# A table of maximum gap near the Fermi level and outward shift of the neighbours for aluminium vacancies

For this exercise we took 9 aluminium vacancies and calculated their maximum gap near the Fermi level and outward shift of the neighbours with PBE, using VASP 6.6.1. The results are in the table.

| crystal | crystal structure | defect | max. gap near the Fermi level (eV) | mean outward shift of neighbours (Å) |
|---|---|---|---|---|
| Al2AsP | R3m | Al vacancy (next to 1 As and 3 P), cell of 51 atoms | 1.4 | −0.125 |
| InAlN2 | Pmc2_1 | Al vacancy, cell of 31 atoms | 0.8 | 0.308 |
| Al5GaN6 | Cm | Al vacancy (site 4 of 5), cell of 35 atoms | 2.6 | 0.210 |
| Al2GaP3 | Cm | Al vacancy (site 4 of 4), cell of 23 atoms | 1.4 | 0.297 |
| Al3InN4 | Pm-3m | Al vacancy, cell of 31 atoms | 2.3 | 0.192 |
| AlInO3 | P6_3/mmc | Al vacancy, cell of 29 atoms | 2.1 | 0.224 |
| Al6P5N | P31m | Al vacancy (site 1 of 3), cell of 35 atoms | 1.1 | 0.144 |
| GaAl3As4 | Pm | Al vacancy (site 3 of 6), cell of 31 atoms | 0.8 | −0.051 |
| Al3GaO6 | R-3 | Al vacancy (site 1 of 2), cell of 39 atoms | 4.3 | 0.121 |

In this set of crystals, the maximum gap near the Fermi level told us little about the outward shift of the neighbours. We saw no clear pattern between them.